Calculated volume per atom, effective hole mass and effective electron mass of crystals that contain selenium

This table covers 12 crystals that contain selenium. Their volume per atom, effective hole mass and effective electron mass were calculated with PBEsol using VASP 6.6.1.

| crystal | structure | volume per atom (Å³) | hole mass (mₑ) | electron mass (mₑ) |
|---|---|---|---|---|
| Bi2SeO2 | I4/mmm | 18.23 | 0.467 | 0.159 |
| Mg4Ta2Se9 | P-3c1 | 22.77 | 0.369 | 0.257 |
| MgZn3Se4 | Pm | 23.36 | 0.307 | 0.114 |
| Mg3CdSeS3 | R3m | 23.90 | 0.559 | 0.215 |
| Mg2Zn2CdSe5 | I-4m2 | 24.99 | 0.346 | 0.124 |
| BePb4SeS4 | Cm | 25.10 | 0.550 | 0.274 |
| MgCdSeS | Cm | 25.36 | 0.425 | 0.153 |
| Mg5Se4S | R3m | 25.39 | 0.599 | 0.200 |
| Na2CdSe2 | Ibam | 25.75 | 0.425 | 0.167 |
| Na2Cd3Se3S | R3m | 26.85 | 0.322 | 0.122 |
| MgCd2Se3 | I-4m2 | 27.51 | 0.263 | 0.104 |
| K3NbSe4 | R3c | 31.42 | 1.081 | 1.031 |

The effective electron mass ranges from 0.104 mₑ for MgCd2Se3 to 1.031 mₑ for K3NbSe4. Crystals with a larger effective electron mass tend to have a larger effective hole mass as well. Compared with Bi2SeO2, Mg4Ta2Se9 has a larger effective electron mass, 0.257 mₑ against 0.159 mₑ. Even so, its effective hole mass of 0.369 mₑ is smaller than that of Bi2SeO2, 0.467 mₑ.